The Debye temperature, volume per atom and formation energy of crystals that contain silicon

This step of the workflow collects the Debye temperature, volume per atom and formation energy of 19 crystals that contain silicon, each calculated with WC using SIESTA 5.4.2.

| crystal | structure | elastic Debye temperature (K) | volume per atom (Å³) | formation energy (eV/atom) |
|---|---|---|---|---|
| Si3Bi4 | P-43m | 167.8 | 31.07 | 0.318 |
| Cu2HgSiTe4 | I-42m | 194.3 | 28.01 | -0.006 |
| Si5Sn3 | P-43m | 358.5 | 25.38 | 0.137 |
| MgCdSi2As4 | I-4 | 301.8 | 23.99 | -0.203 |
| MgSiAs2 | I-42d | 317.1 | 23.80 | -0.307 |
| Li2HgSiSe4 | I-42m | 181.6 | 23.56 | -0.772 |
| SrSi2 | CdI2 type | 368.3 | 23.09 | -0.479 |
| Cu2HgSiSe4 | I-42m | 218.7 | 22.27 | -0.242 |
| SiGe | zinc blende | 456.7 | 21.77 | 0.021 |
| Si3As4 | P-43m | 373.4 | 21.68 | -0.022 |
| Mg8SiGe3 | Pm-3m | 477.0 | 21.66 | -0.273 |
| Mg8Si3Ge | Pm-3m | 543.4 | 21.49 | -0.202 |
| ZnCu2SiS4 | I-4 | 377.6 | 17.70 | -0.663 |
| NbWSi | P-62m | 444.1 | 15.32 | -0.475 |
| Si2SnO6 | C2 | 328.0 | 13.35 | -2.190 |
| FeSi | P2_13 | 685.4 | 10.77 | -0.575 |
| SiC | zinc blende | 1153.0 | 10.52 | -0.267 |
| SiC | wurtzite | 1141.4 | 10.49 | -0.254 |
| FeSi | CsCl type | 652.1 | 10.31 | -0.565 |

In this table, a larger volume per atom mostly goes along with a lower Debye temperature. This does not hold for SiGe and Si2SnO6. Although SiGe has the larger volume per atom of the two (21.77 Å³ against 13.35 Å³), its Debye temperature is higher, at 456.7 K against 328.0 K. A further exception concerns Si5Sn3 and Cu2HgSiSe4. Si5Sn3 has the larger volume per atom of the two (25.38 Å³ against 22.27 Å³), yet its Debye temperature of 358.5 K is higher than the 218.7 K of Cu2HgSiSe4. Among the crystals, 3 contain mercury. Their mean Debye temperature is 198.2 K, compared with 509.1 K for the remaining ones. The two ends of the Debye temperature column are SiC (zinc blende), whose value of 1153.0 K is the highest, and Si3Bi4, whose value of 167.8 K is the lowest. For SiC (wurtzite) the volume per atom is 10.49 Å³, and for FeSi (CsCl type) it is 10.31 Å³, which is almost the same. The Debye temperature, on the other hand, is 1141.4 K for SiC (wurtzite) and 652.1 K for FeSi (CsCl type).